This table lists density and volume per atom for 14 crystals of two elements. All values were calculated with r2SCAN in VASP 6.6.1.

| crystal | structure | density (g/cm³) | volume per atom (Å³) |
|---|---|---|---|
| LiF | rock salt | 2.7 | 7.87 |
| KBr | rock salt | 2.7 | 36.08 |
| TiSi3 | Fm-3m | 3.7 | 14.80 |
| MgSe2 | Pa-3 | 4.5 | 22.47 |
| AlAs2 | fluorite | 4.9 | 20.16 |
| Zr2S | CdI2 type | 5.8 | 20.33 |
| In2Sb | P4/nmm | 6.9 | 28.07 |
| MoTe2 | P-1 | 7.2 | 26.99 |
| Ni3Si | Cu3Au type | 8.1 | 10.41 |
| PdTe | WC type | 8.6 | 22.63 |
| HgSb | WC type | 9.4 | 28.43 |
| TaSb | CsCl type | 12.8 | 19.66 |
| LuHg | CsCl type | 13.1 | 23.82 |
| Pt3B | P6_3/mmc | 16.6 | 14.95 |

The volume per atom does not follow the density in any clear way here. To obtain density, divide the mean atomic mass by the volume per atom. Mass is in u and volume in Å³. The factor 1.6605 converts the result to g/cm³. The volume per atom ranges from 7.87 Å³ for LiF to 36.08 Å³ for KBr.